### Crystals that contain silicon: elastic constant C44, Grüneisen parameter, density and minimum direct gap

The table lists the elastic constant C44, Grüneisen parameter, density and minimum direct gap of 12 crystals that contain silicon, calculated with r2SCAN in VASP 6.6.1.

| crystal | C44 (GPa) | Grüneisen parameter at 300 K | density (g/cm³) | minimum direct gap (eV) |
|---|---|---|---|---|
| WSi2 (P6_222) | 155 | 1.856 | 9.984 | 0.846 |
| Cu2HgSiTe4 (I-42m) | 34 | 1.147 | 6.416 | 0.316 |
| MoSi2 (P6_222) | 156 | 1.750 | 6.322 | 0.688 |
| Cu2HgSiSe4 (I-42m) | 35 | 1.079 | 6.182 | 0.226 |
| Cu2HgSiS4 (I-42m) | 40 | 1.194 | 5.231 | 0.699 |
| CrSi2 (P6_222) | 171 | 1.669 | 5.167 | 0.787 |
| SiO2 (Pa-3) | 234 | 1.473 | 4.546 | 5.353 |
| BaSi2 (P4_332) | 48 | 1.313 | 4.205 | 0.181 |
| SiC (zinc blende) | 263 | 0.742 | 3.224 | 5.061 |
| SiC (wurtzite) | 166 | 0.729 | 3.223 | 4.486 |
| SiO2 (P3_221) | 59 | 0.629 | 2.627 | 6.877 |
| SiS2 (I-42d) | 37 | 0.512 | 2.291 | 3.706 |

- At 1.856, the Grüneisen parameter of WSi2 is the largest in the table. At 0.512, that of SiS2 is the smallest.
- Crystals with larger Grüneisen parameters mostly have higher densities as well.
- Compare CrSi2 and Cu2HgSiTe4. With 1.669, the Grüneisen parameter of CrSi2 is larger than the 1.147 of Cu2HgSiTe4, yet its density, 5.167 g/cm³, is lower than 6.416 g/cm³.
- The tendency likewise fails for SiO2 (Pa-3) and Cu2HgSiSe4. With 1.473 against 1.079, SiO2 (Pa-3) has the larger Grüneisen parameter, while its density (4.546 g/cm³) is lower than that of Cu2HgSiSe4 (6.182 g/cm³).
- No steady trend in Grüneisen parameter appears down the group: Cu2HgSiS4 1.194, Cu2HgSiSe4 1.079, Cu2HgSiTe4 1.147.